Calculated shear modulus, minimum optical phonon frequency, density and longitudinal speed of sound of crystals that contain aluminium

This table reports calculated shear modulus, minimum optical phonon frequency, density and longitudinal speed of sound for 9 crystals that contain aluminium. The calculations were made with PET-OMat-S in UPET.

```
crystal	shear modulus (GPa)	min. optical phonon at Γ (cm⁻¹)	density (g/cm³)	longitudinal speed of sound (km/s)
Al3Ga2As5 (R3m)	39.77	44.4	4.18	5.29
YSc2Al3N6 (C2/m)	112.91	-192.9	4.33	8.44
Al3InCu2 (Fmm2)	21.42	94.9	5.52	4.49
Al4CuIr (P4/mmm)	47.48	96.8	5.93	5.49
Al2CoNi (Cmmm)	65.85	145.6	6.01	6.46
Mn2ZnAl (P4/mmm)	82.23	162.0	6.29	5.82
LiAl3Ni12 (P4/mmm)	74.70	87.2	7.39	6.05
Al4NiRhRu2 (R-3m)	109.24	147.5	7.46	6.67
Al2NiCu4Ag (Pm)	41.62	81.6	7.59	4.97
```

At 112.91 GPa, the shear modulus of YSc2Al3N6 is the highest in the set. The lowest shear modulus belongs to Al3InCu2, with 21.42 GPa. Crystals with a higher longitudinal speed of sound mostly have a higher shear modulus as well. Compared with Mn2ZnAl, Al2CoNi has a higher longitudinal speed of sound, 6.46 km/s against 5.82 km/s. Its shear modulus, however, is lower: 65.85 GPa for Al2CoNi and 82.23 GPa for Mn2ZnAl.

As is customary, imaginary phonon frequencies appear in this table with a negative sign. A structure that has one is not stable in its present form.